## Table of net spin moments per atom for crystals that contain oxygen

For 11 crystals that contain oxygen, we calculated the net spin moments per atom with r2SCAN in VASP, and the results are gathered in the table below. Before these calculations, the structures were relaxed with a different method, PBEsol. We should keep in mind that the mean atomic mass comes from the formula alone, not from the calculations.

```
crystal            net moment per atom (μB)  mean atomic mass (u)
TaVO4 (Cmc2_1)                        0.333                    49
Li2CoNiO4 (I-4m2)                     0.308                    24
CrMoO6 (P4/mmm)                       0.005                    30
Sr2RuSnO6 (Fm-3m)                     0.200                    49
CoO (P4_2/mmc)                        0.193                    37
HfVO4 (P-4m2)                         0.167                    49
GaFeBi2O6 (R3)                        0.500                    64
CeMnAsO (P4/nmm)                      0.968                    71
FeHO2 (C2/c)                          0.000                    22
Gd2AlGaO6 (R3)                        1.400                    51
TiAlGa2O6 (R3)                        0.100                    31
```

The largest net spin moment per atom in the table belongs to Gd2AlGaO6 (1.400 μB). The smallest net spin moment per atom belongs to FeHO2 (0.000 μB). There is a general tendency for the mean atomic mass to be higher in crystals whose net spin moment per atom is larger. Not every pair follows this. Although Li2CoNiO4 has a larger net spin moment per atom than HfVO4 (0.308 μB against 0.167 μB), its mean atomic mass is lower (24 u against 49 u).